# Calculated band gaps of crystals of space group Imma

The following 11 crystals of space group Imma are shown with band gaps. The calculations used r2SCAN and were run in VASP. The geometries come from an earlier relaxation with PBEsol. The mean atomic mass needs no calculation. The formula alone fixes it.

| crystal | mean atomic mass (u) | band gap (eV) |
|---|---|---|
| TiSnTe4 | 113 | 0.000 |
| HfSnS4 | 71 | 0.709 |
| Hf4SiC | 126 | 0.000 |
| TiSnS4 | 49 | 0.178 |
| NbCoCu | 72 | 0.000 |
| LiVCuO4 | 26 | 0.772 |
| TiVRe | 95 | 0.000 |
| ScGa2InN4 | 44 | 1.381 |
| TiSnSe4 | 80 | 0.000 |
| Si2GeN4 | 26 | 2.442 |
| SnO2 | 50 | 2.380 |

Crystals with a higher mean atomic mass mostly have a smaller band gap. One exception is SnO2 against LiVCuO4. SnO2 has the higher mean atomic mass (50 u against 26 u), but its band gap is larger: 2.380 eV against 0.772 eV. Of these crystals, 4 contain titanium. Their mean band gap is 0.044 eV, against 1.098 eV for the others.